Table of minimum direct gaps for crystals that contain oxygen

Listed here are minimum direct gaps for 9 crystals that contain oxygen. The values were obtained from calculations with PBEsol+D3(BJ) in GPAW 26.7.0. The calculations were performed on structures relaxed in advance with PBE. The mean atomic mass is derived from the chemical formula rather than from the calculations.

| crystal | structure | minimum direct gap (eV) | mean atomic mass (u) |
|---|---|---|---|
| Al2O3 | R-3c | 5.8 | 20 |
| Ba3Mg2CdB3O9F3 | R3 | 3.5 | 38 |
| Mg2Al2O5 | P-1 | 3.2 | 20 |
| SnSiO4 | C2 | 2.9 | 35 |
| Na4TeO5 | P-1 | 2.0 | 30 |
| Cs6Cl4O | R-3c | 2.0 | 87 |
| GaInO3 | R32 | 1.5 | 47 |
| ZnO | P6_3mc | 0.6 | 41 |
| ZnO | zinc blende | 0.5 | 41 |

- Crystals with a higher mean atomic mass mostly have a smaller minimum direct gap.
- An exception is seen for Cs6Cl4O and ZnO (P6_3mc): Cs6Cl4O has the higher mean atomic mass of the two (87 u against 41 u), yet its minimum direct gap is larger (2.0 eV against 0.6 eV).
- The largest minimum direct gap in the table is found for Al2O3 (5.8 eV), the smallest for ZnO (zinc blende) (0.5 eV).